## Calculated density of states near the Fermi level and work function for films with (010) faces

Each row gives density of states near the Fermi level and work function for one of 7 films with (010) faces. The numbers were calculated with WC, using SIESTA. The crystal structures were relaxed beforehand with PBE.

| crystal | crystal structure | film | DOS within 0.2 eV of the Fermi level (states/eV per atom) | work function (eV) |
|---|---|---|---|---|
| Ti3CoPd2Ge3(010) | Amm2 | 5.7 Å | 0.935 | 3.775 |
| Ta2Nb3N5(010) | Amm2 | 22.2 Å | 0.263 | 4.208 |
| NbWMo2(010) | Cmm2 | 9.1 Å | 0.807 | 4.330 |
| VWSi2Ge2(010) | Cmmm | 12.0 Å | 0.530 | 4.410 |
| PdPtGe2(010) | Pmc2_1 | 12.5 Å | 0.495 | 4.710 |
| FeB(010) | – | 7 Å, Fe at the surface | 0.965 | 4.743 |
| VWO4(010) | Cmmm | 10.3 Å | 0.519 | 5.004 |

We see no clear pattern between work function and density of states near the Fermi level in this set. Of all entries, FeB(010) has the highest density of states near the Fermi level, 0.965 states/eV per atom. Ta2Nb3N5(010) has the lowest one, 0.263 states/eV per atom.